## Computed Young's modulus, minimum optical phonon frequency, longitudinal speed of sound and Debye temperature across elemental crystals

Listed here are 15 elemental crystals with their Young's modulus, minimum optical phonon frequency, longitudinal speed of sound and Debye temperature, each obtained from a MACE-MPA-0 calculation in MACE 0.3.16.

| crystal | structure | Young's modulus (GPa) | min. optical phonon at Γ (cm⁻¹) | longitudinal speed of sound (km/s) | elastic Debye temperature (K) |
|---|---|---|---|---|---|
| Sn | hcp | 14 | 19 | 2.732 | 90.61 |
| Au | hcp | 65 | 38 | 3.039 | 145.23 |
| Sn | P6_3/mmc | 42 | 38 | 3.296 | 172.06 |
| Ag | hcp | 74 | 62 | 3.424 | 212.26 |
| Hf | hcp | 133 | 58 | 3.753 | 230.90 |
| Cu | hcp | 124 | 105 | 4.680 | 334.97 |
| Sc | hcp | 69 | 136 | 5.019 | 345.51 |
| Ni | hcp | 221 | 135 | 5.937 | 460.04 |
| Mg | hcp | 48 | 120 | 5.979 | 381.54 |
| Os | hcp | 722 | 159 | 6.103 | 496.28 |
| Al | P6_3/mmc | 68 | 80 | 6.456 | 399.02 |
| Si | I4_1/amd | 118 | 142 | 7.236 | 516.62 |
| Ru | hcp | 537 | 180 | 7.284 | 580.18 |
| Si | P6_3/mmc | 132 | 137 | 8.328 | 583.53 |
| Be | hcp | 316 | 476 | 13.396 | 1376.35 |

Where the Young's modulus is higher, the minimum optical phonon frequency is usually higher too. Against this trend, Hf has a higher Young's modulus than Sc (133 GPa and 69 GPa), but its minimum optical phonon frequency of 58 cm⁻¹ is lower than the 136 cm⁻¹ of Sc. One more exception appears for Ag and Mg. Even though Ag has the higher Young's modulus, 74 GPa versus 48 GPa for Mg, the minimum optical phonon frequency of Ag is lower, with 62 cm⁻¹ versus 120 cm⁻¹. Among these crystals, Os has the highest Young's modulus (722 GPa) and Sn (hcp) the lowest (14 GPa).